### Results for point defects in crystals that contain zinc: outward shift of the neighbours and maximum shift of a host atom

Here we turn to 10 point defects in crystals that contain zinc. Their outward shift of the neighbours and maximum shift of a host atom, as listed in the table, come from calculations with PET-OMat-S performed in UPET.

| crystal | crystal structure | defect | mean outward shift of neighbours (Å) | max. shift of a host atom (Å) |
|---|---|---|---|---|
| Zn6Se5S | Cm | S-on-Zn antisite (site 3 of 6), cell of 24 atoms | 0.11 | 0.24 |
| MgZn5Te3Se3 | P3m1 | Mg-on-Te antisite (next to 3 Mg and 1 Zn), cell of 36 atoms | 0.05 | 0.33 |
| Zn3Sn2PbP6 | P-4m2 | P vacancy (site 3 of 3), cell of 23 atoms | 0.04 | 0.40 |
| ZnHg2S3 | P3m1 | Zn vacancy, cell of 23 atoms | 0.04 | 0.15 |
| ScZnInO4 | R3m | Zn-on-In antisite, cell of 28 atoms | 0.00 | 0.07 |
| InGaZnO4 | R3m | O vacancy (next to 1 Ga and 3 In), cell of 27 atoms | -0.02 | 0.11 |
| Zn2SeS | P3m1 | Zn vacancy (site 4 of 6), cell of 47 atoms | -0.04 | 0.19 |
| Zn4CdTe4Se | R3m | Zn vacancy (site 1 of 4), cell of 29 atoms | -0.10 | 0.14 |
| ZnS | P6_3mc | S vacancy (site 1 of 2), cell of 31 atoms | -0.20 | 0.55 |
| ZnSnBi2 | R3m | Bi vacancy (next to 3 Sn and 1 Zn), cell of 27 atoms | -0.38 | 0.70 |

Across these crystals, outward shift of the neighbours and maximum shift of a host atom appear to vary independently of one another. The largest outward shift of the neighbours in the table, 0.11 Å, belongs to the S-on-Zn antisite in Zn6Se5S, whereas the Bi vacancy in ZnSnBi2 has the smallest, -0.38 Å.